Listed in this table are 9 crystals of three elements, together with their maximum zone-centre phonon frequency without LO shift, mean nearest-neighbour distance and elastic constant C44. All values were calculated with SevenNet-l3i5 using SevenNet.

| crystal | structure | max. phonon at Γ, no LO shift (cm⁻¹) | mean nearest-neighbour distance (Å) | C44 (GPa) |
|---|---|---|---|---|
| Zr6BiSb | P-6m2 | 157.6 | 3.114 | 11 |
| Mg4AsI5 | P-62m | 283.6 | 2.730 | 14 |
| Co3Ag3Sn2 | R3m | 193.7 | 2.654 | 14 |
| CuBi2O6 | P4_2/mnm | 527.6 | 2.074 | 17 |
| Pd3Bi2Se2 | R-3m | 209.7 | 2.650 | 19 |
| LiScF4 | R-3m | 492.0 | 2.125 | 37 |
| GeCO4 | I-4 | 943.7 | 1.466 | 46 |
| TaMnFe4 | P-6m2 | 385.7 | 2.462 | 67 |
| FeCoNi | I4mm | 289.3 | 2.411 | 145 |

A tendency is apparent: the mean nearest-neighbour distance is mostly smaller in those crystals where the elastic constant C44 is higher. The tendency does not hold for TaMnFe4 and CuBi2O6. With an elastic constant C44 of 67 GPa, TaMnFe4 lies above CuBi2O6 at 17 GPa, yet the mean nearest-neighbour distance of TaMnFe4 is larger, with 2.462 Å against 2.074 Å. Averaged over the 3 crystals that contain bismuth, the elastic constant C44 amounts to 16 GPa. For the others, the average is 54 GPa.